# Density, volume per atom and formation energy for a set of crystals of space group Pmm2

The table below lists the density, volume per atom and formation energy of 14 crystals of space group Pmm2, all calculated with AM05 in SIESTA 5.4.2.

| crystal | density (g/cm³) | volume per atom (Å³) | formation energy (eV/atom) |
|---|---|---|---|
| TaGe2Pb | 8.697 | 25.461 | 0.717 |
| InBSbAs | 5.777 | 23.163 | 0.285 |
| GaTlAsP | 6.209 | 25.406 | -0.063 |
| GaIn3Sb3As | 5.511 | 32.181 | -0.125 |
| GaInSbAs | 5.444 | 29.070 | -0.169 |
| AlInSbAs | 4.844 | 29.007 | -0.184 |
| GaIn3AsP3 | 4.787 | 25.235 | -0.238 |
| TaNb2SbC2S2 | 7.980 | 15.000 | -0.370 |
| NaScBi2As2 | 6.910 | 25.462 | -0.422 |
| Al6CoNi3Rh2 | 6.833 | 12.206 | -0.782 |
| Al6Ni3Rh2Ru | 7.132 | 12.512 | -0.810 |
| TaInSeS | 7.667 | 22.025 | -0.819 |
| Al6Ni3PtRh2 | 8.055 | 12.693 | -0.842 |
| TaNb2VN4 | 9.713 | 10.123 | -1.472 |

TaGe2Pb has the highest formation energy in the table at 0.717 eV/atom, while TaNb2VN4 has the lowest at -1.472 eV/atom. On the whole, a larger volume per atom goes along with a higher formation energy in this set. This does not hold for AlInSbAs and InBSbAs: the volume per atom of AlInSbAs is larger (29.007 Å³ compared with 23.163 Å³), but its formation energy is lower, -0.184 eV/atom against 0.285 eV/atom. The same happens with GaIn3Sb3As and TaGe2Pb, where GaIn3Sb3As has a larger volume per atom of 32.181 Å³ against 25.461 Å³ for TaGe2Pb and still ends up with a lower formation energy, -0.125 eV/atom as opposed to 0.717 eV/atom. Splitting the table, the 3 crystals that contain rhodium come to a mean formation energy of -0.811 eV/atom, and the others to -0.260 eV/atom.

Calculations like these do not tell us whether all of these crystals can actually be made, and some of them exist only on paper.